Using the unnamed code at the PBE level, we calculated the static permittivity, volume per atom and band gap of 11 crystals of three elements. The results are tabulated below.

```
crystal                    static relative permittivity  volume per atom (Å³)  band gap (eV)
Ge2SiN4 (spinel)                                  16.24                 9.626            1.7
ZnSiN2 (Pna2_1)                                   10.15                10.552            3.2
GaAl3N4 (P-43m)                                    9.12                10.931            3.3
Li2TiF6 (P4_2/mnm)                                10.87                11.205            4.5
AlGa2N3 (P6_3mc)                                  10.07                11.388            2.3
Ga3AlN4 (Cm)                                      10.26                11.477            2.2
Ga3PN2 (Cmc2_1)                                   13.05                14.292            1.6
RbZnF3 (cubic perovskite)                          9.46                14.689            3.7
ScAlP2 (P3m1)                                     12.59                23.521            1.7
KMgP (P4/nmm)                                     11.65                25.379            1.7
Tl3AsS3 (R3m)                                     21.30                29.238            1.2
```

There is a broad tendency for a higher static permittivity to go with a smaller band gap. For Li2TiF6 and AlGa2N3 the pattern is reversed: Li2TiF6 has the higher static permittivity (10.87 vs 10.07) but the larger band gap (4.5 eV vs 2.3 eV). Tl3AsS3 tops the table for static permittivity with 21.30, while GaAl3N4 comes last with 9.12.

Measured band gaps are usually larger than those obtained with PBE.